# The formation energy, minimum direct gap and mean nearest-neighbour distance of crystals that contain nitrogen

The table below lists the formation energy, minimum direct gap and mean nearest-neighbour distance of 6 crystals that contain nitrogen, which I calculated with r2SCAN+D3(BJ) in the unnamed plane-wave code.

| crystal | formation energy (eV/atom) | minimum direct gap (eV) | mean nearest-neighbour distance (Å) |
|---|---|---|---|
| H4C9N2O (C2/m) | -0.0670 | 1.77 | 1.201 |
| NiH12C12N2Cl4 (P-1) | -0.2490 | 0.77 | 1.275 |
| AlB3PN3 (Pmm2) | -0.6316 | 1.85 | 1.541 |
| ZnSiN2 (P3m1) | -0.6724 | 1.25 | 1.770 |
| Sc4InN5 (C2/m) | -1.8011 | 1.66 | 2.218 |
| Lu3InN4 (C2/m) | -1.6009 | 1.75 | 2.343 |

If I compare two crystals from the table, the one with the larger mean nearest-neighbour distance more often than not has the lower formation energy. Not every pair fits. For Lu3InN4 and Sc4InN5 the mean nearest-neighbour distance is 2.343 Å and 2.218 Å, the formation energy -1.6009 eV/atom and -1.8011 eV/atom, so Lu3InN4 has the higher formation energy in spite of its larger mean nearest-neighbour distance. Of the crystals in the table, Lu3InN4 has the largest mean nearest-neighbour distance (2.343 Å) and H4C9N2O the smallest (1.201 Å).